## Table of birefringence, refractive index, volume per atom and formation energy: crystals of three elements

For 6 crystals of three elements, birefringence, refractive index, volume per atom and formation energy were calculated with PBEsol in VASP 6.6.1, and the table gives the results.

| crystal | birefringence, extraordinary less ordinary index | long-wavelength refractive index | volume per atom (Å³) | formation energy (eV/atom) |
|---|---|---|---|---|
| Si2GeN4 (I-42d) | 0.00 | 2.2 | 10.14 | −0.8431 |
| YScO3 (R32) | −0.07 | 2.1 | 12.89 | −3.6139 |
| MgTiO3 (P4mm) | −0.07 | 2.1 | 12.23 | −2.8337 |
| KNa7Se4 (P-43m) | 0.00 | 2.0 | 27.29 | −1.0260 |
| Sr6HfO8 (Fm-3m) | 0.00 | 1.9 | 17.06 | −3.0367 |
| Ba3As2O8 (R-3m) | 0.02 | 1.9 | 15.54 | −2.3838 |

KNa7Se4 has the largest volume per atom in the table, 27.29 Å³. The smallest belongs to Si2GeN4, with 10.14 Å³. Crystals with a higher refractive index mostly have a smaller volume per atom. An exception is KNa7Se4. Its refractive index, 2.0, is higher than that of Ba3As2O8, 1.9, but its volume per atom, 27.29 Å³, is larger than the 15.54 Å³ of Ba3As2O8.